The table below lists the mean nearest-neighbour distance and band gap of 11 crystals of space group Pn-3m, calculated with LDA in VASP 6.6.1. The mean atomic mass in the table is not a result of the calculations but follows directly from the formula. The band gaps given here were calculated with LDA, which typically yields values below the measured ones.

```
crystal  mean atomic mass (u)  mean nearest-neighbour distance (Å)  band gap (eV)
Cd3As2                  97.41                               2.7156            0.0
Mg3As2                  44.55                               2.6428            0.7
Ag2Se                   98.24                               2.3899            1.5
Bi2O3                   93.19                               2.3704            0.0
Ag2S                    82.60                               2.2788            1.8
Ag2O3                   52.75                               2.1380            0.0
Na2O                    20.66                               2.1276            0.7
NaLi3O2                 12.63                               2.0961            4.2
Cu2O3                   35.02                               1.9838            0.0
Li2O3                   12.38                               1.8782            0.0
Li2O                     9.96                               1.7664            2.8
```

Mean nearest-neighbour distance and mean atomic mass follow each other loosely: the crystals with a larger mean nearest-neighbour distance are mostly those with a higher mean atomic mass. A counterexample is given by Mg3As2 and Bi2O3. Although Mg3As2 has the larger mean nearest-neighbour distance (2.6428 Å against 2.3704 Å), a lower mean atomic mass is obtained for it (44.55 u against 93.19 u). Of all entries, Cd3As2 has the largest mean nearest-neighbour distance, at 2.7156 Å, while Li2O has the smallest mean nearest-neighbour distance, at 1.7664 Å.